Table of substitution energy, change in volume per atom and distance to the site's neighbours for point defects in crystals that contain nitrogen

The data set covers 7 point defects in crystals that contain nitrogen. Their substitution energy, change in volume per atom and distance to the site's neighbours are computed values, from PBEsol calculations run in the unnamed code.

| crystal | crystal structure | defect | substitution energy (eV) | change in volume (%) | mean distance to neighbours (Å) |
|---|---|---|---|---|---|
| Ti2AlN | P6_3/mmc | Pb-doped, cell of 32 atoms | 5.07 | 3.40 | 2.675 |
| HfN | rock salt | Ag-doped, cell of 54 atoms | 4.96 | 0.57 | 2.379 |
| Ge3N4 | P6_3/m | Zn-doped, cell of 42 atoms | 3.43 | 1.05 | 1.928 |
| TaNbN2 | P-6 | B-doped, cell of 36 atoms | 2.85 | 0.81 | 2.165 |
| Ta3N5 | Cmcm | V-doped, cell of 48 atoms | 1.51 | -0.79 | 2.045 |
| TiMoN2 | C2/m | V-doped, cell of 32 atoms | -1.03 | -0.79 | 2.086 |
| ZrTaNb2N4 | P3m1 | Ti-doped, cell of 32 atoms | -1.08 | -0.57 | 2.181 |

- Crystals with a higher substitution energy generally also have a larger change in volume per atom, although the pattern is not without exceptions.
- V-doped Ta3N5 and Ti-doped ZrTaNb2N4 go against this tendency. The substitution energy of V-doped Ta3N5 is higher (1.51 eV compared with -1.08 eV), but its change in volume per atom, at -0.79 %, is smaller than the -0.57 % of Ti-doped ZrTaNb2N4.
- The 3 crystals that contain tantalum have a mean change in volume per atom of -0.18 %. For the remaining entries the mean is 1.06 %.

Defect energies are given for neutral defects, with atoms exchanged with the pure elements.